## Computed mean nearest-neighbour distance, band gap and effective electron mass of selected crystals that contain mercury

For 9 crystals that contain mercury, the mean nearest-neighbour distance, band gap and effective electron mass were calculated with VASP at the rev-vdW-DF2 level. The results are given in the table.

| crystal | mean nearest-neighbour distance (Å) | band gap (eV) | electron mass (mₑ) |
|---|---|---|---|
| ZnHgS2 (P-3m1) | 2.440 | 0.4 | 0.082 |
| HgPb3Te4 (R3m) | 3.003 | 0.3 | 0.104 |
| Hg2TeO4 (P2/c) | 1.984 | 0.3 | 0.196 |
| Hg2SeS (P2_1/m) | 2.445 | 0.9 | 0.304 |
| Hg4TeSO8 (P2) | 1.834 | 1.0 | 0.330 |
| Hg3SO6 (P3_121) | 1.807 | 0.5 | 0.367 |
| Hg4SeS3 (Pm) | 2.424 | 1.0 | 0.398 |
| Hg2WO4 (C2/c) | 1.947 | 1.6 | 0.548 |
| Hg3Bi2S2Cl8 (C2/m) | 2.611 | 2.8 | 1.533 |

A tendency is observed for the effective electron mass to be larger where the band gap is larger. ZnHgS2 goes against this: its band gap is larger than that of Hg2TeO4 (0.4 eV against 0.3 eV), yet its effective electron mass is smaller (0.082 mₑ against 0.196 mₑ).